## Table of mean nearest-neighbour distance and formation energy for crystals that contain tungsten

We ran rVV10 calculations in the unnamed plane-wave code for 10 crystals that contain tungsten. The table shows the resulting mean nearest-neighbour distance and formation energy. The mean atomic mass is not a calculated result. It follows from the formula.

| crystal | structure | mean atomic mass (u) | mean nearest-neighbour distance (Å) | formation energy (eV/atom) |
|---|---|---|---|---|
| Ti3WTe8 | P-6m2 | 112.4 | 2.806 | -0.39 |
| WMoTe4 | P2_1/m | 131.7 | 2.786 | -0.09 |
| Ta3WTe4Se4 | P3m1 | 129.4 | 2.706 | -0.37 |
| NbWTeSe3 | P3m1 | 106.9 | 2.640 | -0.48 |
| V3WTe4Se4 | P3m1 | 96.9 | 2.624 | -0.37 |
| W2Sn2TeSeS6 | P3m1 | 83.7 | 2.568 | -0.34 |
| W3Te2S4 | P1 | 103.9 | 2.511 | -0.58 |
| NbWS4 | P-6m2 | 67.5 | 2.471 | -1.02 |
| PtReW2S8 | P3m1 | 83.8 | 2.446 | -0.49 |
| TiW3O8 | P2/m | 60.6 | 1.988 | -2.31 |

On the whole, the mean nearest-neighbour distance is larger in crystals whose formation energy is higher. The tendency does not hold for W2Sn2TeSeS6 compared with Ti3WTe8. W2Sn2TeSeS6 has the higher formation energy, -0.34 eV/atom against -0.39 eV/atom. Its mean nearest-neighbour distance of 2.568 Å is still smaller than the 2.806 Å of Ti3WTe8.

The highest formation energy in the table belongs to WMoTe4, at -0.09 eV/atom. The lowest belongs to TiW3O8, at -2.31 eV/atom. The 7 crystals that contain tellurium have a mean formation energy of -0.37 eV/atom. The others average -1.27 eV/atom.